### Elastic constant C12 and transverse speed of sound for a set of crystals of space group P4/mmm that contain molybdenum

For 18 crystals of space group P4/mmm that contain molybdenum, the table gives elastic constant C12 and transverse speed of sound. The values come from MACE-MPA-0 calculations that I run in MACE 0.3.16.

```json
[
  {"crystal": "CoRu2Mo", "C12 (GPa)": 198.09, "transverse speed of sound (km/s)": 3.513},
  {"crystal": "NbCu6Mo", "C12 (GPa)": 80.80, "transverse speed of sound (km/s)": 2.147},
  {"crystal": "AlCu2Mo", "C12 (GPa)": 164.32, "transverse speed of sound (km/s)": 2.690},
  {"crystal": "Ta5CoMo4", "C12 (GPa)": 163.91, "transverse speed of sound (km/s)": 2.387},
  {"crystal": "Co4Ni5Mo3", "C12 (GPa)": 164.24, "transverse speed of sound (km/s)": 3.061},
  {"crystal": "TaCo6Mo", "C12 (GPa)": 173.81, "transverse speed of sound (km/s)": 3.324},
  {"crystal": "TaW2Mo", "C12 (GPa)": 289.40, "transverse speed of sound (km/s)": 2.737},
  {"crystal": "Fe2Mo2N", "C12 (GPa)": 188.15, "transverse speed of sound (km/s)": 3.180},
  {"crystal": "Ti2RuMo", "C12 (GPa)": 115.80, "transverse speed of sound (km/s)": 2.666},
  {"crystal": "CoRuMo2", "C12 (GPa)": 147.69, "transverse speed of sound (km/s)": 3.058},
  {"crystal": "Ti2CoMo", "C12 (GPa)": 124.51, "transverse speed of sound (km/s)": 2.383},
  {"crystal": "Cr5Mo3", "C12 (GPa)": 175.74, "transverse speed of sound (km/s)": 3.501},
  {"crystal": "MoTe3O12", "C12 (GPa)": 17.46, "transverse speed of sound (km/s)": 4.440},
  {"crystal": "Nb5Mo3", "C12 (GPa)": 128.80, "transverse speed of sound (km/s)": 2.276},
  {"crystal": "WMoO6", "C12 (GPa)": 42.56, "transverse speed of sound (km/s)": 4.522},
  {"crystal": "Re2MoO9", "C12 (GPa)": 39.38, "transverse speed of sound (km/s)": 4.263},
  {"crystal": "Al2CoMo", "C12 (GPa)": 133.84, "transverse speed of sound (km/s)": 3.223},
  {"crystal": "Co2RuMo", "C12 (GPa)": 190.01, "transverse speed of sound (km/s)": 3.551}
]
```

Sorting by transverse speed of sound does not bring the elastic constant C12 into any clear order in this set. Of the crystals in the table, 3 contain oxygen. Their mean transverse speed of sound is 4.408 km/s, against 2.913 km/s for the others.